## Calculated transverse speed of sound, lattice parameter a and elastic constant C44 of crystals of space group F-43m that contain sulfur

Calculated values of transverse speed of sound, lattice parameter a and elastic constant C44 are reported here for 9 crystals of space group F-43m that contain sulfur. They were obtained with UPET 0.3.1 at the PET-OMat-S level.

| crystal | transverse speed of sound (km/s) | a (Å) | C44 (GPa) |
|---|---|---|---|
| MoTeS | 1.8 | 10.29 | 25 |
| ReTeS | 2.2 | 10.15 | 51 |
| AlW4S8 | 2.4 | 9.79 | 45 |
| FeMo4S8 | 2.3 | 9.79 | 32 |
| GaCo4AuS8 | 3.1 | 9.70 | 58 |
| Ni4GeS8 | 2.1 | 9.70 | 28 |
| GaFe4S8 | 2.9 | 9.50 | 42 |
| Mn4GeS8 | 3.0 | 9.48 | 40 |
| Cr4AlS8 | 3.7 | 9.44 | 58 |

The values of lattice parameter a span the interval between 9.44 Å, for Cr4AlS8, and 10.29 Å, for MoTeS. There is a general tendency for the transverse speed of sound to decrease as the lattice parameter a increases. A comparison of AlW4S8 and Ni4GeS8 runs against this tendency. AlW4S8 has the larger lattice parameter a of the two (9.79 Å against 9.70 Å), while its transverse speed of sound (2.4 km/s) is higher than that of Ni4GeS8 (2.1 km/s).